The table below lists the band gap, density and mean nearest-neighbour distance of 13 crystals of space group C2, calculated with PBEsol in VASP.

| crystal | band gap (eV) | density (g/cm³) | mean nearest-neighbour distance (Å) |
|---|---|---|---|
| HfSi4GeO12 | 4.74 | 3.6 | 1.649 |
| Si9Pb | 0.00 | 4.6 | 2.508 |
| ZrSi3Ge2N8 | 1.84 | 4.7 | 1.771 |
| LaYGe2O7 | 3.90 | 5.0 | 1.853 |
| KLiTaNbO6 | 3.80 | 5.0 | 2.031 |
| V2MnCuSe7 | 0.00 | 5.2 | 2.359 |
| In5Sb2AsN2 | 0.00 | 6.4 | 2.354 |
| Lu2NbVO8 | 2.61 | 7.5 | 1.876 |
| Sn4Pb6Te6Se3S | 0.00 | 7.6 | 3.040 |
| Tl2Fe2Ni2Te3S | 0.00 | 8.2 | 2.512 |
| TiWSi2Ge2 | 0.00 | 8.3 | 2.542 |
| TaGaAs | 0.00 | 11.3 | 2.609 |
| Ta4Ru3Os | 0.00 | 16.1 | 2.674 |

The mean nearest-neighbour distance and the density broadly follow each other in this table: where one is larger, the other is mostly higher. Against the tendency, the density of Si9Pb is lower than that of Lu2NbVO8 (4.6 g/cm³ against 7.5 g/cm³), even though Si9Pb has the larger mean nearest-neighbour distance (2.508 Å against 1.876 Å). The 3 crystals that contain tantalum have a mean density of 10.8 g/cm³, the others one of 6.1 g/cm³. The highest density belongs to Ta4Ru3Os, at 16.1 g/cm³. The lowest belongs to HfSi4GeO12, at 3.6 g/cm³. Measured band gaps are usually larger than those calculated with PBEsol.